Using ABINIT with PBEsol, I calculated the surface energy, electron affinity, minimum direct gap and ionisation energy of 6 films that contain oxygen, as listed below.

```
crystal       crystal structure    film  surface energy (J/m²)  electron affinity (eV)  minimum direct gap (eV)  ionisation energy (eV)
Y2Si2O7(010)             P2_1/c  10.8 Å                  1.092                     2.3                    4.210                   6.543
BaO(001)              rock salt  14.0 Å                  0.383                     1.2                    2.072                   3.180
ScGaO3(100)                C2/m  18.8 Å                  0.619                     3.0                    3.517                   6.494
Y2O3(0001)                P-3m1   5.8 Å                  0.877                     2.5                    4.148                   6.411
ZrHfO4(001)              P2_1/c  10.7 Å                  1.458                     3.0                    3.577                   6.596
Ga2O3(100)                 C2/m  11.9 Å                  0.602                     4.9                    2.247                   7.098
```

There was a general tendency for a higher surface energy to go with a larger minimum direct gap. ZrHfO4(001) and Y2Si2O7(010) did not fit this. The surface energy of ZrHfO4(001) was higher (1.458 J/m² against 1.092 J/m²), but its minimum direct gap was smaller, 3.577 eV against 4.210 eV. In terms of minimum direct gap, Y2Si2O7(010) was at the top with 4.210 eV and BaO(001) at the bottom with 2.072 eV.